Here we look at 7 crystals that contain copper. Their shear modulus, minimum optical phonon frequency, mean nearest-neighbour distance and elastic constant C44 were calculated with SevenNet-0 in SevenNet and are given in the table.

| crystal | shear modulus (GPa) | min. optical phonon at Γ (cm⁻¹) | mean nearest-neighbour distance (Å) | C44 (GPa) |
|---|---|---|---|---|
| MgCu2SeS2 (P3m1) | 12 | 41.28 | 2.30 | 8.6 |
| CoNiCu (P3m1) | 50 | 81.83 | 2.50 | 35.4 |
| Ni3Cu (Cu3Au type) | 63 | 176.18 | 2.50 | 90.8 |
| Mg2CdCu (Heusler) | 10 | 61.27 | 2.88 | 25.5 |
| AlCo3Cu4 (P3m1) | 41 | 35.87 | 2.51 | 31.9 |
| CuAuSn2 (P-3m1) | 15 | 56.97 | 2.72 | 19.2 |
| AlInCu2O4 (P-3m1) | 37 | 41.44 | 1.92 | 17.1 |

The shear modulus and the elastic constant C44 mostly rise together here. The tendency does not hold everywhere. Compare AlInCu2O4 and Mg2CdCu: the shear modulus is 37 GPa for AlInCu2O4 and 10 GPa for Mg2CdCu, while the elastic constant C44 is 17.1 GPa for AlInCu2O4 and 25.5 GPa for Mg2CdCu, so the elastic constant C44 of AlInCu2O4 is lower. Ni3Cu has the highest elastic constant C44 here, 90.8 GPa, while MgCu2SeS2 has the lowest elastic constant C44, 8.6 GPa.